# Calculated density, volume per atom and minimum optical phonon frequency for crystals of two elements

Here we compare 14 crystals of two elements. We calculate their density, volume per atom and minimum optical phonon frequency with LDA, using GPAW 26.7.0. The formula fixes the mean atomic mass, so no calculation enters it.

| crystal | structure | mean atomic mass (u) | density (g/cm³) | volume per atom (Å³) | min. optical phonon at Γ (cm⁻¹) |
|---|---|---|---|---|---|
| Na2H | CdI2 type | 15.7 | 1.350 | 19.3 | 87.7 |
| Mg2Si | antifluorite | 25.6 | 2.077 | 20.4 | 262.8 |
| Si5Ge | P3m1 | 35.5 | 2.928 | 20.1 | 82.4 |
| FeSi | P2_13 | 42.0 | 6.640 | 10.5 | 215.2 |
| Si5Ge3 | Amm2 | 44.8 | 3.606 | 20.6 | 73.9 |
| CdP4 | P2_1/c | 47.3 | 4.016 | 19.5 | 33.4 |
| Si3Sn | P-4m2 | 50.7 | 3.703 | 22.8 | 90.7 |
| MnFe2 | CdI2 type | 55.5 | 9.413 | 9.8 | 159.2 |
| NbP | WC type | 61.9 | 6.718 | 15.3 | 348.8 |
| V3Rh | Pm-3n | 63.9 | 8.276 | 12.8 | 151.2 |
| Ag2H | CdI2 type | 72.2 | 10.315 | 11.6 | 71.2 |
| Al2Au | antifluorite | 83.6 | 7.861 | 17.7 | 235.1 |
| V3Ir | Pm-3n | 86.3 | 11.091 | 12.9 | 135.2 |
| VW | Fd-3m | 117.4 | 13.928 | 14.0 | 194.9 |

In this table, the volume per atom and the minimum optical phonon frequency show no clear relation.